**Comparison of change in volume per atom and distance to the site's neighbours across point defects in crystals that contain antimony**

This page collects the change in volume per atom and distance to the site's neighbours of 17 point defects in crystals that contain antimony, as calculated with PBEsol in VASP 6.6.1.

\begin{tabular}{lrrrr}
\hline
crystal & crystal structure & defect & change in volume (\%) & mean distance to neighbours (Å) \\
\hline
AlIn2Sb3 & Cm & 25\% Ti & -2.14 & 2.71 \\
Al4GaSb2As3 & R3m & Si-doped, cell of 30 atoms & -2.00 & 2.41 \\
Al2InSb3 & P3m1 & 16.7\% Zn & -1.65 & 2.60 \\
In3SbAsP & P3m1 & Cd-doped, cell of 24 atoms & -0.75 & 2.70 \\
Rb3Sb & P6\_3/mmc & Se-doped, cell of 24 atoms & -0.68 & 3.91 \\
Li2RuSb2 & Cmcm & 12.5\% Sn & -0.58 & 3.00 \\
AlGa3Sb2As2 & R3m & 12.5\% Ge & -0.22 & 2.44 \\
Sb2Te3 & Immm & 8.33\% Bi & 0.22 & 3.14 \\
FeSb2 & Pnnm & 6.25\% Sn & 0.25 & 2.58 \\
Ag3Sb & Pmm2 & 16.7\% Zn, −0.5\% biaxial strain in the (001) plane & 0.31 & 2.98 \\
In3SbP2 & P3m1 & Te-doped, +2\% biaxial strain in the (0001) plane, cell of 24 atoms & 0.54 & 2.88 \\
CuAuSb2 & P-3m1 & Pt-doped, cell of 36 atoms & 0.63 & 2.76 \\
Ga2SbAs & P3m1 & Se-doped, cell of 36 atoms & 0.87 & 2.61 \\
InAu2Sb & Pmmn & 12.5\% Pb & 0.89 & 2.95 \\
Ga6Sb5As & Cm & Sn-doped, cell of 36 atoms & 1.79 & 2.82 \\
Ga4SbAs3 & R3m & Te-doped, cell of 32 atoms & 2.63 & 2.71 \\
GaB3SbAs3 & Pmm2 & Ge-doped, cell of 32 atoms & 3.24 & 2.53 \\
\hline
\end{tabular}

We see no consistent pattern between the change in volume per atom and the distance to the site's neighbours among these entries. Of the crystals in the table, 4 contain aluminium. Their mean change in volume per atom is -1.50 %, while that of the others is 0.72 %.